## Computed formation energy and effective electron mass for crystals of space group P2_1 that contain oxygen

We calculate formation energy and effective electron mass for 14 crystals of space group P2_1 that contain oxygen with PBE, running VASP, and list the results below.

| crystal | formation energy (eV/atom) | electron mass (mₑ) |
|---|---|---|
| SiGeN2O | −1.0862 | 0.422 |
| SnCO4 | −1.2022 | 0.487 |
| ZrGeO4 | −2.4302 | 0.525 |
| CsAsH2O4 | −1.3753 | 0.571 |
| HfSiO4 | −3.0461 | 0.655 |
| SiPbO4 | −1.6928 | 0.674 |
| HfGeO4 | −2.4892 | 0.738 |
| Hf2AsBrO2 | −2.1271 | 0.880 |
| Hf2AsClO2 | −2.2448 | 0.942 |
| HfSi2SnO8 | −2.5627 | 0.962 |
| ZrSiO4 | −3.0272 | 1.279 |
| ZrHfO4 | −3.5137 | 1.520 |
| TaVO4 | −2.5563 | 2.133 |
| ZrTiO4 | −3.2043 | 3.836 |

For the formation energy, SiGeN2O leads the table with −1.0862 eV/atom, and ZrHfO4 comes last with −3.5137 eV/atom. We see a general tendency for a higher formation energy to go with a smaller effective electron mass. Not every pair follows the pattern. For Hf2AsClO2 and HfSiO4, the formation energies are −2.2448 eV/atom and −3.0461 eV/atom, so Hf2AsClO2 has the higher formation energy, yet the effective electron masses are 0.942 mₑ and 0.655 mₑ, and the effective electron mass of Hf2AsClO2 is the larger one. Among these crystals, 4 contain zirconium. Their formation energy averages −3.0438 eV/atom, while the rest average −2.0383 eV/atom.